## Crystals of space group Imm2: minimum direct gaps from calculation

This table reports the minimum direct gaps of 16 crystals of space group Imm2, calculated with HSEsol using the unnamed plane-wave code. Before these calculations, the structures had been relaxed with PBEsol. The column of mean atomic masses is derived from the formulas rather than computed.

```
crystal     mean atomic mass (u)  minimum direct gap (eV)
Zr3Ge3N8                      43                      2.2
Al2In3N5                      47                      1.8
Ge3Sn3N8                      49                      1.6
Al2In3P5                      55                      2.3
Zn3SeS2                       57                      2.9
GaIn2N3                       57                      1.0
AlGa2SbP2                     58                      1.4
Hf3Ge3N8                      62                      2.1
Ga3As2P                       65                      1.7
GaIn2P3                       65                      1.7
AlGa2SbAs2                    73                      1.2
Al2In3As5                     77                      1.2
Cd3SeS2                       80                      1.7
Ga3Sb2P                       81                      0.8
Sc2GeTe3Se                    89                      0.8
Al2In3Sb5                    101                      1.1
```

The series Al2In3N5 1.8 eV, Al2In3P5 2.3 eV, Al2In3As5 1.2 eV, Al2In3Sb5 1.1 eV shows no consistent rise or fall of the minimum direct gap as one element is exchanged for those below it in its group. Moving to entries with a higher mean atomic mass, one usually finds that the minimum direct gap is smaller.

An exception is Cd3SeS2: its mean atomic mass (80 u) is higher than that of GaIn2N3 (57 u), yet its minimum direct gap, 1.7 eV, is larger than that of GaIn2N3 (1.0 eV). Another exception concerns Hf3Ge3N8 and Ge3Sn3N8: Hf3Ge3N8 has the higher mean atomic mass of the two (62 u versus 49 u), yet its minimum direct gap (2.1 eV) is larger than that of Ge3Sn3N8 (1.6 eV).